I have now computed minimum direct gaps for 16 crystals that contain gallium with PBE0@PBE, running GPAW, and the results are collected in the following table. For the structures I used geometries previously relaxed with PBE+D3(BJ). The column of mean atomic mass is derived from the formula of each crystal rather than calculated.

| crystal | structure | mean atomic mass (u) | minimum direct gap (eV) |
|---|---|---|---|
| Ga2In2Se3S | P3m1 | 80 | 1.702 |
| GaIn3Se3S | P3m1 | 85 | 1.721 |
| Ga5In3Se8 | Cm | 83 | 1.764 |
| GaIn3Se3S | Pm | 85 | 1.805 |
| Ga3TeSe2 | Cm | 82 | 1.814 |
| Al3Ga5Te8 | P3m1 | 91 | 2.087 |
| GaInSeS | Pm | 74 | 2.098 |
| Ga8Se7S | P3m1 | 71 | 2.151 |
| GaSe | P-6m2 | 74 | 2.188 |
| GaInS2 | P6_3mc | 62 | 2.483 |
| Ga3Se2S | Cm | 67 | 2.483 |
| Ga2SeS | P-6m2 | 63 | 2.544 |
| Al3Ga5Se8 | P3m1 | 66 | 2.638 |
| GaSBr | Pmmn | 61 | 3.010 |
| GaS | P6_3mc | 51 | 3.099 |
| Al3Ga5S8 | P3m1 | 43 | 3.605 |

Among these results, Ga2In2Se3S has the smallest minimum direct gap (1.702 eV) and Al3Ga5S8 the largest minimum direct gap (3.605 eV). As far as I can see, the mean atomic mass tends to run against the minimum direct gap: where the minimum direct gap is larger, the mean atomic mass is usually lower. The trend fails for Al3Ga5Te8 and Ga2In2Se3S. Al3Ga5Te8 leads in minimum direct gap, 2.087 eV to 1.702 eV, and yet its mean atomic mass of 91 u is higher than the 80 u of Ga2In2Se3S. Down the group, the minimum direct gap goes down at every step: Al3Ga5S8 3.605 eV, Al3Ga5Se8 2.638 eV, Al3Ga5Te8 2.087 eV.